**Crystals that contain sodium: minimum direct gaps**

For 9 crystals that contain sodium, the table gives the minimum direct gaps obtained from PBEsol+SOC calculations in GPAW. Relaxation of the crystal structures had been done beforehand with r2SCAN. The mean atomic mass is not a calculated result but follows from the formula.

| crystal | structure | mean atomic mass (u) | minimum direct gap (eV) |
|---|---|---|---|
| NaMgAs | P4/nmm | 40.74 | 0.910 |
| NaAuH2S2 | Pm | 47.68 | 1.032 |
| Cs3NaH4 | Pmmm | 53.22 | 1.494 |
| NaGaO2 | P6_3/mmc | 31.18 | 1.513 |
| Na2TeBr6 | Fm-3m | 72.56 | 1.979 |
| NaNbO3 | cubic perovskite | 32.78 | 2.276 |
| NaScS2 | R-3m | 33.02 | 2.343 |
| NaLi3H4 | Pmmm | 5.98 | 3.280 |
| NaAlS2 | I-42d | 28.52 | 3.531 |

Of all entries, NaAlS2 shows the largest minimum direct gap and NaMgAs the smallest, with 3.531 eV and 0.910 eV respectively. Taken over the whole table, a smaller minimum direct gap is mostly found together with a higher mean atomic mass. An exception is Na2TeBr6 against NaMgAs: Na2TeBr6 has the higher mean atomic mass of the two (72.56 u against 40.74 u), yet its minimum direct gap of 1.979 eV is larger than that of NaMgAs (0.910 eV). Likewise, NaScS2 has a higher mean atomic mass than NaGaO2 (33.02 u and 31.18 u, respectively), but the minimum direct gap of NaScS2 is larger, at 2.343 eV against 1.513 eV.